# Table of lattice parameter a, maximum zone-centre phonon frequency without LO shift and minimum direct gap: crystals of space group Pmm2

Calculated with PBE+D3(BJ) in SIESTA, the lattice parameter a, maximum zone-centre phonon frequency without LO shift and minimum direct gap of 7 crystals of space group Pmm2 are listed here.

```
crystal     a (Å)  max. phonon at Γ, no LO shift (cm⁻¹)  minimum direct gap (eV)
Si3SnC4      3.20                                856.93                     1.22
Si3PbC4      3.23                                851.38                     1.10
ZnSn3O4      3.84                                517.10                     1.74
MgZn3Se4     4.09                                320.23                     1.66
MgZn2HgSe4   4.14                                325.09                     0.97
CaMgAsI      4.51                                339.53                     1.45
MgHgTeSe     4.52                                290.40                     0.67
```

- Lattice parameter a ranges from 3.20 Å for Si3SnC4 to 4.52 Å for MgHgTeSe.
- Broadly, maximum zone-centre phonon frequency without LO shift falls as lattice parameter a rises.
- CaMgAsI and MgZn3Se4 go against this tendency. The lattice parameter a of CaMgAsI is 4.51 Å and that of MgZn3Se4 is 4.09 Å, but the maximum zone-centre phonon frequency without LO shift of CaMgAsI, 339.53 cm⁻¹, is higher than that of MgZn3Se4, 320.23 cm⁻¹.
- The lattice parameter a averages 4.31 Å among the 4 crystals that contain magnesium and 3.42 Å among the rest.

Whether every crystal here can actually be made is not shown by calculations of this kind. Some exist only on paper.